Crystals of space group Ima2 compared by minimum optical phonon frequency, density and maximum zone-centre phonon frequency without LO shift

This table holds 14 crystals of space group Ima2. Each row gives the minimum optical phonon frequency, density and maximum zone-centre phonon frequency without LO shift, calculated with PET-OMAD-S in UPET.

```
crystal   min. optical phonon at Γ (cm⁻¹)  density (g/cm³)  max. phonon at Γ, no LO shift (cm⁻¹)
ZnGeN2                            −191.66             5.20                                865.96
SrTaP2Cl                           −32.41             5.36                                537.26
TiSnN2                              85.02             5.47                                779.49
TaGeP2Cl                          −150.35             5.55                                481.20
SrTaP2Br                           −46.59             5.65                                525.01
SrTaP2I                            −59.31             5.84                                499.22
SnCN2                             −741.08             6.17                               1259.71
TaPbP2Cl                           −99.25             7.17                                511.91
ZrHfIn                              55.34             9.65                                246.17
HfMoSi                             108.91            10.42                                380.68
ZrWGe                               86.00            11.31                                298.94
HfTaSi                             101.16            12.69                                376.48
RhPbBi                              56.66            13.01                                160.04
HfWSi                               87.48            13.49                                401.57
```

- Crystals with a higher maximum zone-centre phonon frequency without LO shift mostly have a lower density.
- ZrHfIn has a maximum zone-centre phonon frequency without LO shift of 246.17 cm⁻¹ and a density of 9.65 g/cm³. HfWSi has a higher maximum zone-centre phonon frequency without LO shift, 401.57 cm⁻¹. Its density, 13.49 g/cm³, is nonetheless higher. This pair goes against the trend.
- ZnGeN2 shows the lowest density, 5.20 g/cm³. HfWSi shows the highest, 13.49 g/cm³.
- The series SrTaP2Cl 5.36 g/cm³, SrTaP2Br 5.65 g/cm³, SrTaP2I 5.84 g/cm³ changes one element down a group. The density grows at every step.
- Group the crystals. Those that contain silicon (3 of them) average 12.20 g/cm³ in density. The remaining ones average 7.31 g/cm³.

Look for negative values in the phonon frequencies. Each one stands for an imaginary frequency, and any imaginary frequency tells us the structure is unstable in this form.